### Shear modulus, lattice parameter b and lattice parameter a computed for crystals of space group P2_1 that contain antimony

The table lists the shear modulus, lattice parameter b and lattice parameter a of 12 crystals of space group P2_1 that contain antimony, as calculated with PET-OMat-S in UPET 0.3.1.

| crystal | shear modulus (GPa) | b (Å) | a (Å) |
|---|---|---|---|
| Mn2AlSb | 42 | 5.0367 | 4.959 |
| MnCrAlSb | 49 | 5.0469 | 4.989 |
| Co2SbAsS2 | 80 | 5.7210 | 5.717 |
| Ru2Sb2TeS | 74 | 6.4038 | 6.484 |
| Pd2Sb2PI | 25 | 6.4748 | 6.437 |
| Ni2Sb2PCl | 32 | 5.9220 | 6.085 |
| InCo2Sb | 44 | 5.0891 | 5.089 |
| Co2SbAsSe2 | 73 | 5.9073 | 5.901 |
| Al2GaSbN2 | 60 | 5.5950 | 6.005 |
| Fe2SbAsS2 | 96 | 5.8030 | 5.898 |
| Pd2Sb2PBr | 24 | 6.3712 | 6.357 |
| Pd2Sb2PCl | 20 | 6.3050 | 6.324 |

Where the lattice parameter b is larger, the lattice parameter a is usually larger too. Fe2SbAsS2 does not follow this tendency. Compared with Al2GaSbN2, it has the larger lattice parameter b (5.8030 Å against 5.5950 Å), but the smaller lattice parameter a (5.898 Å against 6.005 Å).

For Pd2Sb2PCl 6.324 Å, Pd2Sb2PBr 6.357 Å, Pd2Sb2PI 6.437 Å, differing only in one element taken down a group, each step raises the lattice parameter a. For the 3 crystals that contain aluminium, the lattice parameter a averages 5.318 Å. The remaining crystals average 6.032 Å.